# Results for crystals of three elements: net spin moments per atom

This table holds net spin moments per atom for 13 crystals of three elements. The values come from PBE calculations run in CP2K 2026.2. Structural relaxation was done beforehand, with PBEsol. The mean atomic mass is not a result of the calculations. It follows directly from the formula.

```
crystal	structure	mean atomic mass (u)	net moment per atom (μB)
TiAlO3	R3c	25	0.2
Fe2NO5	I4_1/amd	26	0.0
V2Mn2O7	C2/m	29	0.9
Li2MnCl4	Cmmm	30	0.7
La2CeH9	P-3m1	36	0.0
FeCoB	Cm	42	1.0
TiTaO4	Pmn2_1	49	0.1
Ni2Cu2N	P4/mmm	52	0.1
Mn2FeNi9	Cmmm	58	1.2
MnPtO3	R3c	60	0.0
Fe2SbAs	Amm2	77	0.6
CeGa2Ni2	I4/mmm	79	0.0
CsTiBr3	P6_3/mmc	84	0.3
```

Of the crystals in the table, 4 contain iron. Their mean net spin moment per atom is 0.7 μB, and that of the others is 0.3 μB. The net spin moments per atom do not follow the mean atomic masses in any recognisable pattern.